Static permittivity, lattice parameter c and band gap of crystals of space group C2/m that contain sulfur

For 11 crystals of space group C2/m that contain sulfur, the static permittivity, lattice parameter c and band gap were computed at the PBEsol level in VASP and are listed here.

\begin{tabular}{lrrr}
\hline
crystal & static relative permittivity & c (Å) & band gap (eV) \\
\hline
Sr2PtSO6 & 9.91 & 5.60 & 1.862 \\
Na3Sc2InS6 & 15.79 & 6.93 & 1.615 \\
Na3LuY2S6 & 13.24 & 6.96 & 2.118 \\
Mg5ZnS6 & 19.46 & 6.31 & 1.809 \\
Mg3ZnS4 & 22.07 & 6.30 & 1.659 \\
Na3YIn2S6 & 15.00 & 7.01 & 2.034 \\
Na3Lu2YS6 & 13.27 & 6.96 & 2.098 \\
Na3Y2InS6 & 14.54 & 7.00 & 1.865 \\
NaLi2Y3S6 & 17.66 & 6.64 & 1.941 \\
Na3ScIn2S6 & 15.64 & 6.97 & 1.784 \\
YTlTeS & 24.88 & 7.10 & 1.294 \\
\hline
\end{tabular}

On the whole, the band gap tended to be smaller where the static permittivity was higher. The trend did not hold for Na3YIn2S6 and Sr2PtSO6: Na3YIn2S6 had the higher static permittivity (15.00, against 9.91 for Sr2PtSO6), but its band gap, 2.034 eV, was larger than that of Sr2PtSO6, 1.862 eV. The 7 crystals that contain sodium had a mean static permittivity of 15.02, the others one of 19.08. YTlTeS came out with the highest static permittivity, 24.88, while Sr2PtSO6 had the lowest static permittivity, 9.91.